Exercise: band gap and formation energy for a set of crystals that contain oxygen

For this exercise, the band gap and formation energy of 8 crystals that contain oxygen were calculated with PBE, using CP2K, and collected in the table below.

| crystal | structure | band gap (eV) | formation energy (eV/atom) |
|---|---|---|---|
| LaAgO2 | R-3m | 2.8 | -2.1447 |
| ZrTiO4 | C2/m | 2.7 | -3.2170 |
| CrAl3O6 | R3 | 2.5 | -2.7260 |
| CaMg2HgO4 | R3m | 1.2 | -2.0180 |
| SrCaTiRuO6 | P4mm | 0.0 | -2.4410 |
| MnCdO2 | R-3m | 0.0 | -1.2164 |
| WMoSO9 | P2/m | 0.0 | -1.2745 |
| WGeO4 | Pmn2_1 | 0.0 | -1.6704 |

When the crystals were compared by band gap and by formation energy, a larger band gap was mostly matched by a lower formation energy. One exception was LaAgO2. Its band gap of 2.8 eV was larger than the 2.5 eV of CrAl3O6, but its formation energy of -2.1447 eV/atom was higher than the -2.7260 eV/atom of CrAl3O6.